Below are 9 point defects in crystals that contain tungsten. Their gap between filled and empty levels and maximum shift of a host atom come from GFN1-xTB calculations carried out in tblite.

\begin{tabular}{lrrrr}
\hline
crystal & crystal structure & defect & gap between filled and empty levels (eV) & max. shift of a host atom (Å) \\
\hline
WMo3S8 & Pmm2 & W interstitial, cell of 25 atoms & 0.000 & 1.154 \\
WMo3Se8 & Pmm2 & W interstitial, cell of 25 atoms & 0.000 & 1.296 \\
WSe2 & P6\_3/mmc & Se vacancy, cell of 23 atoms & 0.200 & 0.104 \\
WSeS & P-3m1 & Se vacancy, cell of 23 atoms & 0.244 & 0.100 \\
WMoSe3S & P3m1 & Se-on-W antisite, cell of 24 atoms & 0.303 & 0.126 \\
WMoS4 & – & S-on-Mo antisite, sheet, cell of 36 atoms & 0.519 & 0.088 \\
W2Mo2Se5S3 & Pm & Se vacancy (site 2 of 5), cell of 23 atoms & 0.523 & 0.174 \\
W3MoS8 & Pmm2 & Mo-on-W antisite (site 1 of 3), cell of 24 atoms & 1.237 & 0.030 \\
W2SeS3 & P3m1 & Se-on-S antisite (site 2 of 3), cell of 24 atoms & 1.523 & 0.020 \\
\hline
\end{tabular}

A larger maximum shift of a host atom tends to go with a smaller gap between filled and empty levels in this table. For the Se vacancy in W2Mo2Se5S3 and the Se vacancy in WSeS, the maximum shift of a host atom is 0.174 Å and 0.100 Å, and the gap between filled and empty levels is 0.523 eV and 0.244 eV. Here the crystal with the larger maximum shift of a host atom has the larger gap between filled and empty levels, against the tendency. The maximum shift of a host atom ranges from 0.020 Å for the Se-on-S antisite in W2SeS3 to 1.296 Å for the W interstitial in WMo3Se8.